The table below lists the Poisson's ratio, bulk modulus and longitudinal speed of sound of 9 crystals that contain aluminium, calculated with EAM in LAMMPS 22 Jul 2025.

| crystal | structure | Poisson's ratio | bulk modulus (GPa) | longitudinal speed of sound (km/s) |
|---|---|---|---|---|
| AlCu2Ag | Pm | 0.38 | 117.9 | 4.6 |
| AlW2Mo3 | Pm | 0.30 | 216.2 | 5.4 |
| Al2Ni2Cu3Ag3 | Pm | 0.38 | 112.6 | 4.4 |
| AlCoNiPt | Pmm2 | 0.36 | 153.2 | 4.5 |
| Al5Ag2 | R-3m | 0.36 | 87.4 | 5.0 |
| Al12Cu3Pt | Im-3m | 0.30 | 91.4 | 5.6 |
| Al5Cu | C2/m | 0.33 | 95.1 | 6.4 |
| Al2CoNi | P2_1 | 0.31 | 175.8 | 6.7 |
| Al2Cu | I4/mmm | 0.32 | 178.1 | 7.5 |

Crystals with a higher Poisson's ratio generally have a lower longitudinal speed of sound, although the trend is not without exceptions. Compare Al2Cu with AlW2Mo3: the former has the higher Poisson's ratio, at 0.32 against 0.30, but its longitudinal speed of sound of 7.5 km/s is higher than the 5.4 km/s of AlW2Mo3. Averaged over the 3 crystals that contain silver, the Poisson's ratio is 0.37. The remaining crystals average 0.32.